For 9 crystals of space group R3m, the table gives density, volume per atom and formation energy. The values come from PBEsol calculations run in VASP. The column of mean atomic mass is taken from the formulas alone.

| crystal | density (g/cm³) | mean atomic mass (u) | volume per atom (Å³) | formation energy (eV/atom) |
|---|---|---|---|---|
| KTaO3 | 7.0 | 53.6 | 12.701 | -2.762 |
| ScAgTe2 | 6.0 | 102.0 | 28.084 | -0.764 |
| ZnCd7Te4S4 | 5.4 | 93.2 | 28.536 | -0.445 |
| Ga2In5As6P | 5.4 | 85.3 | 26.249 | -0.208 |
| Hg5SeS4 | 7.7 | 121.0 | 26.203 | -0.174 |
| Ga4In3Sb2As5 | 5.5 | 88.7 | 26.787 | -0.163 |
| Al2Ni2Cu3 | 7.2 | 51.7 | 11.962 | -0.122 |
| AlIn4Sb3As2 | 5.4 | 100.1 | 30.907 | -0.098 |
| Si12GeSn | 3.0 | 37.7 | 21.092 | 0.052 |

- On the whole, volume per atom follows mean atomic mass: where the mean atomic mass is higher, the volume per atom tends to be larger.
- Hg5SeS4 and ZnCd7Te4S4 go against this: Hg5SeS4 has the higher mean atomic mass of the two (121.0 u against 93.2 u), yet its volume per atom is smaller, 26.203 Å³ against 28.536 Å³.
- Averaged over the 3 crystals that contain indium, the volume per atom is 27.981 Å³. The remaining crystals average 21.430 Å³.